**Computed gap between filled and empty levels and maximum shift of a host atom of selected fluorine vacancies in crystals that contain fluorine**

For 13 fluorine vacancies in crystals that contain fluorine, the gap between filled and empty levels and maximum shift of a host atom given here were calculated with PBE, using the unnamed code.

| crystal | crystal structure | defect | gap between filled and empty levels (eV) | max. shift of a host atom (Å) |
|---|---|---|---|---|
| CsHgF3 | P4/mmm | F vacancy (site 1 of 2), +2% biaxial strain in the (001) plane, cell of 29 atoms | 0.000 | 0.29 |
| LiF | rock salt | F vacancy, cell of 53 atoms | 1.410 | 0.04 |
| ZnF2 | P4_2/mnm | F vacancy, cell of 23 atoms | 0.000 | 0.11 |
| BaCdPF | P4/nmm | F vacancy, cell of 31 atoms | 0.000 | 0.13 |
| MgF2 | rutile | F vacancy, cell of 23 atoms | 0.496 | 0.02 |
| Y2P3H6F3 | P321 | F vacancy, cell of 41 atoms | 0.672 | 0.28 |
| AgHF2 | R-3m | F vacancy, cell of 51 atoms | 0.098 | 0.68 |
| BeF2 | P3_121 | F vacancy, cell of 26 atoms | 1.668 | 0.36 |
| NaSb3F10 | P6_3 | F vacancy (site 2 of 4), cell of 27 atoms | 1.060 | 0.23 |
| CsTlSnF6 | P3m1 | F vacancy (1-fold site), cell of 26 atoms | 0.749 | 0.76 |
| La2SbClF2 | P4mm | F vacancy, cell of 23 atoms | 0.111 | 0.25 |
| CaClF | P6_3/mmc | F vacancy, cell of 23 atoms | 0.577 | 0.06 |
| RbBe2BO3F2 | R32 | F vacancy, cell of 35 atoms | 0.508 | 0.08 |

For this set of crystals, knowing the gap between filled and empty levels gives little indication of the maximum shift of a host atom.